## Crystals that contain oxygen: minimum direct gaps

For 15 crystals that contain oxygen, minimum direct gaps were computed. The method was WC, and the program was FLEUR MaX-R8.1. The table shows the results. Before these calculations, the structures had been relaxed with r2SCAN. The column for mean atomic mass is not a result of the calculations. It is taken from the formula.

```
crystal    structure  mean atomic mass (u)  minimum direct gap (eV)
LaSiO           R-3m                    61                     0.71
LiRhO2          R-3m                    35                     1.37
TaHO2         P4/mmm                    53                     1.40
ScGaIn2O6      P-6m2                    44                     2.00
ZrSnO3          P4mm                    52                     2.08
TiSnPb2O6     P4/mmm                    68                     2.28
TiO2        I4_1/amd                    27                     2.42
Hf3SiO8         Immm                    58                     2.67
AlAgO2          R-3m                    42                     2.83
LaAgO2      P6_3/mmc                    70                     2.94
AlBiO3           R3c                    57                     2.95
SrZr2PbO6     P4/mmm                    57                     3.09
La2O3           Ia-3                    65                     3.58
LaAlO3          Imma                    43                     3.72
YScO3            R3c                    36                     4.52
```

The minimum direct gap and the mean atomic mass show no clear relation in this table.